Data set of crystals of four elements: density and volume per atom

Here you will find 7 crystals of four elements, each with its density and volume per atom. None of these values are measured. They come from rev-vdW-DF2 calculations run in VASP 6.6.1.

| crystal | structure | density (g/cm³) | volume per atom (Å³) |
|---|---|---|---|
| ZrPbSe2S | R3m | 6.11 | 26.6 |
| MnInPCl | R3m | 4.90 | 20.0 |
| HfNbW2Se8 | Pmm2 | 8.06 | 21.8 |
| Hg2Si2Te3S3 | C2/m | 6.19 | 25.1 |
| WGeSeS3 | P3m1 | 6.07 | 19.7 |
| NaBiHN | R3m | 6.51 | 15.8 |
| MnNiP2S6 | C2 | 3.22 | 19.0 |

- The density ranges from 3.22 g/cm³ for MnNiP2S6 to 8.06 g/cm³ for HfNbW2Se8.
- Within this set, there is no clear link between volume per atom and density.
- All densities in this data set come from one relation: the mean atomic mass in u, divided by the volume per atom in Å³, multiplied by 1.6605 to give g/cm³.
- Averaging the density over the 3 crystals that contain selenium gives 6.75 g/cm³. The same average over the other crystals gives 5.21 g/cm³.